Calculated values of minimum direct gap and ionisation energy for films that contain tin

For 14 films that contain tin, the table gives the minimum direct gap and ionisation energy as we calculate them with HSE06@PBE, using GPAW 26.7.0. The crystal structures come from an earlier relaxation with PBE.

<table>
<tr><th>crystal</th><th>crystal structure</th><th>film</th><th>minimum direct gap (eV)</th><th>ionisation energy (eV)</th></tr>
<tr><td>Cd2SnF6(100)</td><td>I4/mmm</td><td>4.0 Å</td><td>3.987</td><td>6.9</td></tr>
<tr><td>SnPbTe2(110)</td><td>P4/mmm</td><td>13.0 Å</td><td>1.074</td><td>4.4</td></tr>
<tr><td>SnPbO2(11-20)</td><td>R3m</td><td>3.8 Å</td><td>3.033</td><td>5.2</td></tr>
<tr><td>Si2SnC3(100)</td><td>Imm2</td><td>9.7 Å</td><td>1.369</td><td>5.6</td></tr>
<tr><td>Ge2SnTe2Se(010)</td><td>Cm</td><td>8.5 Å</td><td>1.268</td><td>5.0</td></tr>
<tr><td>GeSnO4(001)</td><td>P2_1/c</td><td>10.3 Å</td><td>2.685</td><td>8.6</td></tr>
<tr><td>Si3Sn(11-20)</td><td>R3m</td><td>8.1 Å, H-capped</td><td>1.757</td><td>5.0</td></tr>
<tr><td>GeSn2Te2Se(010)</td><td>P2_1/m</td><td>4.3 Å</td><td>1.347</td><td>5.0</td></tr>
<tr><td>Si2Ge3Sn(100)</td><td>Pmn2_1</td><td>4.1 Å, H-capped</td><td>2.736</td><td>5.4</td></tr>
<tr><td>SnCO4(100)</td><td>I-4</td><td>7.3 Å</td><td>4.277</td><td>9.4</td></tr>
<tr><td>Zr2SnO6(010)</td><td>–</td><td>8 Å, Sn at the surface</td><td>3.324</td><td>7.2</td></tr>
<tr><td>BaAg2SnS4(001)</td><td>I222</td><td>4.2 Å</td><td>3.054</td><td>6.5</td></tr>
<tr><td>Si2Sn(010)</td><td>Imm2</td><td>12.4 Å, H-capped</td><td>1.176</td><td>4.8</td></tr>
<tr><td>Ge4SnTe4S(010)</td><td>Cm</td><td>6.3 Å</td><td>1.026</td><td>5.1</td></tr>
</table>

SnCO4(100) has the largest minimum direct gap in the table, 4.277 eV, and Ge4SnTe4S(010) has the smallest minimum direct gap, 1.026 eV. Sorting the rows by minimum direct gap shows that the ionisation energy mostly grows along with it, so a larger minimum direct gap tends to mean a higher ionisation energy. BaAg2SnS4(001) and GeSnO4(001) go against this tendency. The minimum direct gap of BaAg2SnS4(001) is larger (3.054 eV against 2.685 eV), yet its ionisation energy is lower (6.5 eV against 8.6 eV). Likewise, SnPbO2(11-20) shows the larger minimum direct gap (3.033 eV, compared with 1.369 eV for Si2SnC3(100)), while its ionisation energy is lower: 5.2 eV against 5.6 eV for Si2SnC3(100). The minimum direct gap of GeSnO4(001) is 2.685 eV and that of Si2Ge3Sn(100) is 2.736 eV, almost the same, yet the ionisation energy differs clearly, 8.6 eV against 5.4 eV.